**Calculated minimum direct gaps of crystals that contain indium**

Below are minimum direct gaps of 7 crystals that contain indium, calculated with LDA using VASP. The crystal structures were relaxed beforehand with PBEsol. The mean atomic mass is not a calculated result. It follows from the formula.

| crystal | structure | minimum direct gap (eV) | mean atomic mass (u) |
|---|---|---|---|
| GaIn6P7 | R3m | 0.4 | 69.68 |
| Sc2InN3 | I4/mmm | 0.4 | 41.13 |
| Al3InAs4 | Amm2 | 1.0 | 61.93 |
| YInN2 | I4_1/amd | 1.5 | 57.94 |
| In2Ge2O7 | C2/m | 1.9 | 44.26 |
| AlInO3 | R3c | 2.4 | 37.96 |
| ScAlIn2O6 | R3 | 3.0 | 39.76 |

On the whole, mean atomic mass runs against minimum direct gap: where the minimum direct gap is larger, the mean atomic mass tends to be lower. The trend does not hold for YInN2 and Sc2InN3. Although the minimum direct gap of YInN2 is larger (1.5 eV versus 0.4 eV), its mean atomic mass is higher (57.94 u versus 41.13 u). Split by whether they contain oxygen, the crystals differ in mean minimum direct gap: 2.4 eV for those 3, 0.8 eV for the others.